### Crystals that contain tellurium, calculated density, formation energy and volume per atom

For 8 crystals that contain tellurium, density, formation energy and volume per atom were calculated with PET-MAD-S 1.6, using UPET.

<table>
<tr><th>crystal</th><th>density (g/cm³)</th><th>formation energy (eV/atom)</th><th>volume per atom (Å³)</th></tr>
<tr><td>Mg5HgTe6 (Cm)</td><td>4.43</td><td>−0.939</td><td>34.0</td></tr>
<tr><td>HgZnTe2 (R3m)</td><td>6.78</td><td>−0.383</td><td>31.9</td></tr>
<tr><td>Sn4Te3Se (Pm-3m)</td><td>6.20</td><td>−0.295</td><td>31.4</td></tr>
<tr><td>CaZrTe3 (Pnma)</td><td>5.46</td><td>−1.316</td><td>31.2</td></tr>
<tr><td>Hg5TeSe4 (I-4m2)</td><td>7.77</td><td>−0.244</td><td>30.9</td></tr>
<tr><td>Hg2TeS (P3m1)</td><td>7.59</td><td>−0.178</td><td>30.7</td></tr>
<tr><td>ScInGeTe4 (Cccm)</td><td>5.83</td><td>−0.569</td><td>30.2</td></tr>
<tr><td>Mg3CdTe2SeS (Pmm2)</td><td>3.92</td><td>−1.144</td><td>29.2</td></tr>
</table>

The highest density belongs to Hg5TeSe4 (7.77 g/cm³), the lowest to Mg3CdTe2SeS (3.92 g/cm³). Where the density is higher, the formation energy is usually higher too. An exception: HgZnTe2 has a higher density than Sn4Te3Se (6.78 g/cm³ against 6.20 g/cm³), while its formation energy is lower (−0.383 eV/atom against −0.295 eV/atom). Averaged over the 4 crystals that contain mercury, the density is 6.64 g/cm³. The remaining crystals average 5.35 g/cm³.